Films with (110) faces: mean nearest-neighbour distance and surface energy

The workflow computed mean nearest-neighbour distance and surface energy for 11 films with (110) faces. It used MACE-MPA-0 as the method and MACE as the program. The results are collected in the following table.

```
crystal       crystal structure    film  mean nearest-neighbour distance (Å)  surface energy (J/m²)
CoNiW2(110)                Pmmm   8.6 Å                               2.5763                   2.50
ZrN(110)              rock salt   6.5 Å                               2.1912                   2.39
WMoN(110)                  Imma   7.5 Å                               2.0513                   2.35
FeRu(110)             CsCl type  10.5 Å                               2.5391                   2.22
Si2N2O(110)              Cmc2_1  18.7 Å                               1.6689                   1.80
Al2Cu(110)         antifluorite   8.2 Å                               2.4850                   1.14
LiGa2Ru(110)            Heusler  10.7 Å                               2.5554                   0.89
InP(110)            zinc blende   8.3 Å                               2.5346                   0.56
EuMg(110)             CsCl type  11.3 Å                               3.4643                   0.53
ZnF2(110)                rutile  13.3 Å                               2.0257                   0.39
KHg2(110)                  Imma  11.2 Å                               3.3237                   0.22
```

The mean nearest-neighbour distance does not follow the surface energy in any clear way here. Of all crystals in the table, CoNiW2(110) has the highest surface energy, with 2.50 J/m². KHg2(110) has the lowest, with 0.22 J/m².